Calculated values of maximum shift of a host atom, outward shift of the neighbours and defect formation energy for sulfur vacancies

For 16 sulfur vacancies, the maximum shift of a host atom, outward shift of the neighbours and defect formation energy were calculated with MACE-MPA-0+D3(BJ) using MACE. The results are tabulated below.

| crystal | crystal structure | defect | max. shift of a host atom (Å) | mean outward shift of neighbours (Å) | defect formation energy (eV) |
|---|---|---|---|---|---|
| Mo4TeSeS6 | P3m1 | S vacancy (site 2 of 6), cell of 35 atoms | 0.192 | 0.013 | 3.1 |
| Zn4CdS5 | R3m | S vacancy (site 2 of 5), cell of 29 atoms | 0.634 | -0.293 | 4.0 |
| Mo4SeS7 | Cm | S vacancy (site 4 of 7), cell of 23 atoms | 0.058 | -0.019 | 3.1 |
| HfTiS4 | Pc | S vacancy (site 4 of 4), cell of 23 atoms | 0.293 | 0.140 | 2.2 |
| CdHgS2 | P3m1 | S vacancy (site 5 of 6), cell of 35 atoms | 1.089 | -0.427 | 2.2 |
| Mo2SeS3 | P3m1 | S vacancy (site 2 of 3), cell of 23 atoms | 0.039 | -0.017 | 3.1 |
| GeSn2Se4S2 | – | S vacancy (next to 2 Ge and 1 Sn), sheet, cell of 26 atoms | 0.303 | 0.250 | 0.9 |
| ZrSnSe2S2 | P3m1 | S vacancy (next to 3 Sn), cell of 23 atoms | 0.765 | 0.046 | 1.6 |
| MgS | P6_3mc | S vacancy (site 2 of 4), cell of 47 atoms | 0.442 | -0.323 | 1.8 |
| Zn2TeS | R3m | S vacancy, cell of 27 atoms | 0.697 | 0.024 | 3.7 |
| W3MoSe3S5 | P3m1 | S vacancy (site 3 of 5), cell of 35 atoms | 0.158 | 0.023 | 3.1 |
| SrMg2CS | P3m1 | S vacancy, cell of 29 atoms | 0.304 | -0.130 | 4.4 |
| Ga4Se3S | P3m1 | S vacancy, cell of 31 atoms | 0.195 | -0.195 | 3.1 |
| W3MoS8 | Imm2 | S vacancy (site 2 of 4), cell of 23 atoms | 0.063 | 0.042 | 3.5 |
| W2SeS3 | P-6m2 | S vacancy (site 3 of 3), cell of 35 atoms | 0.100 | 0.097 | 3.4 |
| Bi2Sb2Te3S3 | R3m | S vacancy (site 3 of 3), cell of 29 atoms | 0.205 | -0.061 | 1.7 |

The outward shift of the neighbours and the maximum shift of a host atom showed no evident connection across these crystals. Across the table, the outward shift of the neighbours ranged from -0.427 Å for the S vacancy in CdHgS2 to 0.250 Å for the S vacancy in GeSn2Se4S2. Each defect was neutral. Its energy was referenced to the pure elements, with which atoms were exchanged.